# Results for crystals that contain tin: formation energy and net spin moment per atom

In the table below are the formation energy and net spin moment per atom of 10 crystals that contain tin. These values were not taken from elsewhere but calculated by us with PBEsol in SIESTA 5.4.2. The column for mean atomic mass is derived from the formulas alone and required no calculation.

```
crystal,structure,formation energy (eV/atom),net moment per atom (μB),mean atomic mass (u)
V2SiSnO8,Imm2,-2.293,0.167,31.39
Cr3SnO8,C2/m,-1.879,0.500,33.56
RuSnPb2O6,P4/mmm,-1.278,0.116,73.02
Sc2Co2SiSn,Fmm2,-0.341,0.000,59.10
MnRuSn4,I422,-0.126,0.486,105.14
MnAlSn,P4/nmm,-0.076,0.680,66.88
CoCu2SnSe4,C2,-0.074,0.000,77.58
Sr2Mn2ZnSn3,I4mm,-0.064,0.766,88.33
Co3Sn2TeSe,R3m,-0.045,0.090,88.68
Co2Cu3AgSn2,Amm2,0.125,0.178,81.72
```

Within this set, the net spin moment per atom does not follow the mean atomic mass in any recognisable way. Taking the mean net spin moment per atom separately, we obtain 0.644 μB for the 3 crystals that contain manganese and 0.150 μB for all others. Although the mean atomic mass of Sr2Mn2ZnSn3 (88.33 u) is very close to that of Co3Sn2TeSe (88.68 u), the two differ clearly in net spin moment per atom, with 0.766 μB against 0.090 μB.

These results leave open whether every one of the crystals can be produced, since some of them exist only as calculated structures.